The table below lists the density of states near the Fermi level and mean nearest-neighbour distance of 16 films with (001) faces. All values were calculated with PBEsol in VASP.

```
crystal,crystal structure,film,DOS within 0.2 eV of the Fermi level (states/eV per atom),mean nearest-neighbour distance (Å)
AlCu(001),–,"7 Å, Al at the surface",0.482,2.5296
TiCu2(001),Cmcm,4.4 Å,0.801,2.5085
MnAu2(001),I4/mmm,12.9 Å,0.498,2.7388
Fe(001),bcc,4.2 Å,1.202,2.4078
Ni3Sn2Sb2(001),C2/m,10.2 Å,0.479,2.5423
In(001),–,"11 Å, In at the surface",0.548,3.2929
Cd2Au3(001),–,"7 Å, Cd at the surface",0.426,2.8542
SbTe2I(001),Pmma,5.7 Å,0.353,2.9707
RuO2(001),–,"8 Å, Ru at the surface",0.500,1.8804
Co2IrRuSi4(001),–,"9 Å, Ir at the surface",0.578,2.3326
Co2Ni3As10(001),–,"9 Å, Co at the surface",0.561,2.2626
ZrHf2C3(001),Immm,9.8 Å,0.330,2.2191
TeSe(001),P4/mmm,9.4 Å,0.557,2.7934
InAs(001),rock salt,11.3 Å,0.503,2.7708
CrFeSi2(001),P2_1,4.5 Å,1.015,2.2818
Pd(001),fcc,7.7 Å,2.088,2.7152
```

The density of states near the Fermi level does not follow the mean nearest-neighbour distance in any clear way for these crystals.